The table lists distance to the site's neighbours and change in volume per atom for 10 point defects in crystals that contain tin. All values were calculated with PBE in VASP.

\begin{tabular}{lrrrr}
\hline
crystal & crystal structure & defect & mean distance to neighbours (Å) & change in volume (\%) \\
\hline
SnC & P3m1 & 20\% N & 2.2142 & 1.344 \\
Si7Sn & P-43m & In-doped, cell of 32 atoms & 2.5365 & -0.052 \\
SnSe2 & I4\_1/amd & Bi-doped, cell of 24 atoms & 2.9071 & 1.302 \\
SiGe2Sn & P3m1 & P-doped, cell of 32 atoms & 2.4277 & -0.709 \\
Sn3N4 & P6\_3/m & B-doped, cell of 28 atoms & 1.6319 & -9.700 \\
SnPb6S7 & R-3m & 14.3\% P & 2.9067 & -1.449 \\
TiSi2SnO8 & Immm & Sb-doped, cell of 36 atoms & 2.0381 & 4.108 \\
Si5GeSn2 & P3m1 & In-doped, cell of 32 atoms & 2.5690 & 1.347 \\
Si4Sn3 & R3m & 5.56\% Al & 2.4644 & -1.290 \\
Si3Ge5Sn2 & R3m & 20\% C & 2.2979 & -9.966 \\
\hline
\end{tabular}

Sorting the table by the change in volume per atom does not bring the distances to the site's neighbours into any clear order.